## Films with (100) faces: band gap, electron affinity and ionisation energy

For 7 films with (100) faces, the band gap, electron affinity and ionisation energy were calculated with RPBE in SIESTA. The values are given below. Relaxation of the structures had been done with PBE in advance.

```
crystal,crystal structure,film,band gap (eV),electron affinity (eV),ionisation energy (eV)
In5AsP4(100),Imm2,4.2 Å,1.93,3.212,5.14
KMgAs(100),P4/nmm,11.4 Å,0.96,2.270,3.23
SnSiO4(100),P-42_1m,4.5 Å,2.58,5.145,7.73
LiGeBO4(100),I-4,11.4 Å,3.47,3.511,6.98
Ga2InAs3(100),I-4m2,6.2 Å,0.39,4.318,4.71
SiO2(100),C222_1,13.1 Å,1.45,4.956,6.41
Al4GaAs5(100),Imm2,6.1 Å,0.36,4.765,5.13
```

The ionisation energy ranges from 3.23 eV for KMgAs(100) to 7.73 eV for SnSiO4(100). A tendency is seen for the band gap to be larger in crystals whose ionisation energy is higher. Against the tendency, the band gap of Al4GaAs5(100) is smaller than that of KMgAs(100) (0.36 eV against 0.96 eV), although Al4GaAs5(100) has the higher ionisation energy (5.13 eV against 3.23 eV).